Change in volume per atom, substitution energy and distance to the site's neighbours of point defects in crystals that contain arsenic

The table below lists the change in volume per atom, substitution energy and distance to the site's neighbours of 13 point defects in crystals that contain arsenic, which I calculated with PBEsol in Quantum ESPRESSO 7.5.

| crystal | crystal structure | defect | change in volume (%) | substitution energy (eV) | mean distance to neighbours (Å) |
|---|---|---|---|---|---|
| Y4As2S3 | P-6m2 | Cd-doped, cell of 27 atoms | −0.42 | 4.4 | 2.677 |
| GaB5As3P3 | P3m1 | Pb-doped, cell of 36 atoms | 5.77 | 3.2 | 2.555 |
| GaIn5As2N4 | P31m | Si-doped, cell of 36 atoms | −0.31 | 1.5 | 2.496 |
| InAs | zinc blende | Pd-doped, cell of 32 atoms | −1.41 | 1.5 | 2.434 |
| AlGa2As2P | I-4m2 | Zn-doped, cell of 30 atoms | −0.28 | 1.1 | 2.416 |
| AlGa2In3As6 | P-4m2 | Ge-doped, cell of 24 atoms | 0.14 | 1.1 | 2.532 |
| CdAs2 | I4_122 | Ag-doped, cell of 24 atoms | −0.83 | 0.9 | 2.610 |
| CoAsS | P2_13 | Se-doped, cell of 24 atoms | 0.45 | 0.5 | 2.332 |
| Nb6AlAs | Pm-3 | Ge-doped, cell of 32 atoms | 0.13 | 0.3 | 2.858 |
| SrCu2As2 | I4/mmm | Au-doped, cell of 25 atoms | 1.39 | 0.2 | 2.609 |
| K4ZnAsP | R3m | Cs-doped, cell of 28 atoms | 1.72 | 0.1 | 3.726 |
| Al2AsP | R3m | S-doped, +1.5% biaxial strain in the (0001) plane, cell of 28 atoms | −0.99 | −0.1 | 2.447 |
| Rh2As | antifluorite | P-doped, cell of 24 atoms | −1.19 | −1.0 | 2.395 |

I see no clear relation between substitution energy and distance to the site's neighbours in this table. Cd-doped Y4As2S3 has the highest substitution energy in the table, at 4.4 eV, and P-doped Rh2As the lowest substitution energy, at −1.0 eV.

I treat the defects as neutral, with energies for exchanging atoms with the pure elements.